What follows are the calculated density of states near the Fermi level, mean nearest-neighbour distance and formation energy of 12 crystals of the Cu3Au type. The method was r2SCAN+rVV10, and the program was VASP.

```
crystal,DOS within 0.2 eV of the Fermi level (states/eV per atom),mean nearest-neighbour distance (Å),formation energy (eV/atom)
YPd3,0.5,2.8883,-0.889
ZrIr3,0.7,2.7948,-0.824
VPt3,0.9,2.7523,-0.524
InPd3,0.8,2.8211,-0.475
MnPd3,0.8,2.7502,-0.372
MnNi3,0.5,2.5029,-0.213
YNi3,0.7,2.6958,-0.171
Ti3Cu,1.6,2.7932,0.036
Al3Ag,0.3,2.8467,0.076
Ti3Ag,1.7,2.8760,0.112
MnFe3,0.6,2.6154,0.128
AgMo3,0.6,2.8071,0.440
```

The mean nearest-neighbour distance is largest for YPd3 (2.8883 Å) and smallest for MnNi3 (2.5029 Å). For this set of crystals, the formation energy does not track the mean nearest-neighbour distance. ZrIr3 and Ti3Cu have nearly the same mean nearest-neighbour distance, 2.7948 Å and 2.7932 Å. Their formation energy differs clearly, −0.824 eV/atom against 0.036 eV/atom.